## A table of work function and density of states near the Fermi level for films with (100) faces

For 13 films with (100) faces, the work function and density of states near the Fermi level given below were calculated with PBE in CP2K. The crystal structures had been relaxed beforehand with PBEsol.

| crystal | crystal structure | film | work function (eV) | DOS within 0.2 eV of the Fermi level (states/eV per atom) |
|---|---|---|---|---|
| IrRu3(100) | Imm2 | 4.0 Å | 4.68 | 1.62 |
| TaWMo(100) | Fmm2 | 4.8 Å | 3.96 | 1.39 |
| VW3Si6Ge2(100) | C2/m | 3.9 Å | 4.68 | 1.02 |
| SrRuO3(100) | Pnma | 11.0 Å | 4.61 | 0.96 |
| Hf2Mo2CN(100) | Cmmm | 10.4 Å | 3.71 | 0.79 |
| TiNiSi2(100) | Pmn2_1 | 5.7 Å | 4.39 | 0.71 |
| CoSbS(100) | Pmn2_1 | 9.0 Å | 4.67 | 0.68 |
| Ti2TaSi6(100) | – | 7 Å, Ta at the surface | 4.23 | 0.62 |
| TiNbSi3Ge(100) | C2 | 6.3 Å | 4.36 | 0.59 |
| Si5C(100) | Imm2 | 5.3 Å | 5.09 | 0.55 |
| CuAgPdSn(100) | Pmn2_1 | 4.5 Å | 4.41 | 0.55 |
| Al3CoNi2(100) | Cmmm | 6.1 Å | 4.98 | 0.50 |
| CaSb2(100) | Cmcm | 11.4 Å | 3.73 | 0.46 |

The lowest density of states near the Fermi level, 0.46 states/eV per atom, belongs to CaSb2(100), and the highest, 1.62 states/eV per atom, to IrRu3(100). Across the table, the density of states near the Fermi level varies without evident dependence on the work function. With a work function of 4.68 eV, IrRu3(100) nearly matches CoSbS(100) at 4.67 eV, yet the density of states near the Fermi level differs markedly, 1.62 states/eV per atom against 0.68 states/eV per atom.